Listed here are the longitudinal speed of sound, bulk modulus and Debye temperature of 7 crystals that contain arsenic, each value calculated with PBEsol in VASP.

```
crystal	structure	longitudinal speed of sound (km/s)	bulk modulus (GPa)	elastic Debye temperature (K)
K2PdAs2	Cmcm	3.121	22.9	191.85
Mg6Sb3As	R-3m	4.606	43.3	286.25
Be2SiSnSb2As2	P1	4.858	64.3	331.03
La3ScAs4	Pm-3m	4.681	72.8	297.18
GaIn3As2P2	Amm2	4.539	63.2	281.16
AlGa2SbAs2	Pmn2_1	4.782	62.1	313.04
GaAs	R-3m	4.762	64.2	323.63
```

In most pairs of crystals, the one with the higher Debye temperature also has the higher longitudinal speed of sound. One deviation concerns GaAs and AlGa2SbAs2: with 323.63 K against 313.04 K, GaAs has the higher Debye temperature, yet its longitudinal speed of sound, 4.762 km/s, is lower than the 4.782 km/s of AlGa2SbAs2. The longitudinal speed of sound ranges from 3.121 km/s for K2PdAs2 to 4.858 km/s for Be2SiSnSb2As2.